We start from 13 crystals of three elements. For each of them the table gives the band gap, transverse speed of sound and elastic constant C11, calculated at the PBE level with VASP.

| crystal | structure | band gap (eV) | transverse speed of sound (km/s) | C11 (GPa) |
|---|---|---|---|---|
| NaLiTe | P4/nmm | 2.3 | 2.0 | 50.1 |
| Mg4CdSe5 | R3m | 1.6 | 2.1 | 71.6 |
| Y2CdSe4 | spinel | 0.6 | 1.9 | 68.4 |
| ZnHgS2 | P3m1 | 0.4 | 1.9 | 81.7 |
| Lu2PN | P4/mmm | 0.0 | 3.1 | 224.9 |
| MgSnTe2 | P4/mmm | 0.0 | 2.2 | 76.9 |
| Ga2BAs3 | P3m1 | 0.0 | 3.1 | 135.1 |
| LiMg2Hg | Heusler | 0.0 | 2.2 | 59.0 |
| Al4RhRu3 | Im-3m | 0.0 | 3.7 | 320.2 |
| Ta2OsW | Heusler | 0.0 | 2.7 | 487.8 |
| ZrHfN2 | P-6m2 | 0.0 | 3.8 | 495.7 |
| InAuP2 | P-4m2 | 0.0 | 1.8 | 159.8 |
| VNiSi | half-Heusler | 0.0 | 3.6 | 242.3 |

Compare the elastic constant C11 with the transverse speed of sound: where one is higher, the other is usually higher too. The tendency does not hold for InAuP2 and LiMg2Hg. The elastic constant C11 of InAuP2 is higher, 159.8 GPa against 59.0 GPa, but its transverse speed of sound, 1.8 km/s, is lower than that of LiMg2Hg, 2.2 km/s. Compare Ta2OsW and ZrHfN2. The elastic constant C11 hardly differs (487.8 GPa against 495.7 GPa), while the transverse speed of sound differs clearly (2.7 km/s against 3.8 km/s). Averaged over the 3 crystals that contain magnesium, the elastic constant C11 is 69.2 GPa. For the remaining crystals the average is 226.6 GPa.